**Crystals that contain bromine: minimum optical phonon frequency, volume per atom and bulk modulus**

The table lists the minimum optical phonon frequency, volume per atom and bulk modulus of 8 crystals that contain bromine. All values were calculated with PBE+D3(BJ) in CP2K 2026.2.

```
crystal                     min. optical phonon at Γ (cm⁻¹)  volume per atom (Å³)  bulk modulus (GPa)
GaCuBr4 (P2/m)                                      -131.89                24.934               23.73
Au2IBr (Amm2)                                         45.77                28.173               24.66
RbGeIBr2 (P4/mmm)                                    -60.60                35.380               24.21
Rb4PBr (P-6m2)                                        36.81                37.085               13.25
RbSnIBr2 (P4/mmm)                                    -30.76                41.643               20.01
CsPbBr3 (cubic perovskite)                            10.29                41.747               20.70
RbSrIBr2 (P4/mmm)                                    -36.64                44.639               17.47
Cs3I2Br (C2/m)                                        36.17                46.096               12.53
```

The highest bulk modulus belongs to Au2IBr, with 24.66 GPa. The lowest bulk modulus belongs to Cs3I2Br, with 12.53 GPa. Crystals with a higher bulk modulus mostly have a smaller volume per atom. This is a trend, not a strict rule. CsPbBr3 does not fit the trend when compared with Rb4PBr. It has the higher bulk modulus of the two (20.70 GPa and 13.25 GPa). However, its volume per atom is larger (41.747 Å³ and 37.085 Å³).

In the table, a negative phonon frequency stands for an imaginary frequency. An imaginary frequency means that the structure is not stable in this form.